**Crystals of two elements and their calculated minimum direct gaps**

The following table gives minimum direct gaps for 14 crystals of two elements. The values were obtained from r2SCAN calculations performed with the unnamed plane-wave code. Prior to these calculations, all structures were relaxed using rVV10. Mean atomic mass is included as a quantity fixed by the formula, independent of the calculations.

```
crystal	minimum direct gap (eV)	mean atomic mass (u)
GeSe2 (I-42d)	1.7	76.9
CrCl3 (R-3)	2.7	39.6
GeTe (rock salt)	0.4	100.1
SnSe (Pnma)	1.2	98.8
GeSe (Pnma)	1.2	75.8
GeTe (wurtzite)	1.3	100.1
GaP (P6_3/mmc)	1.2	50.3
MoO3 (P2_1/c)	2.0	36.0
Sb2Se3 (Pnma)	1.0	96.1
WTe2 (P6_3/mmc)	1.0	146.3
GeTe (R3m)	0.9	100.1
GeS (Pnma)	1.6	52.3
SiC (zinc blende)	5.0	20.0
SnO (wurtzite)	1.6	67.4
```

The minimum direct gap ranges from 0.4 eV for GeTe (rock salt) to 5.0 eV for SiC. In general, the mean atomic mass is lower where the minimum direct gap is larger, although the trend is not strict. GeSe2 and GaP run against this tendency. The minimum direct gap of GeSe2 is larger (1.7 eV against 1.2 eV), yet its mean atomic mass is higher (76.9 u against 50.3 u). The comparison of GeTe (wurtzite) with Sb2Se3 yields a further exception. Of the two, GeTe (wurtzite) has the larger minimum direct gap, 1.3 eV as opposed to 1.0 eV. Its mean atomic mass, however, is higher: 100.1 u for GeTe (wurtzite) against 96.1 u for Sb2Se3. The 4 crystals that contain tellurium have a mean minimum direct gap of 0.9 eV, compared with 1.9 eV for the rest.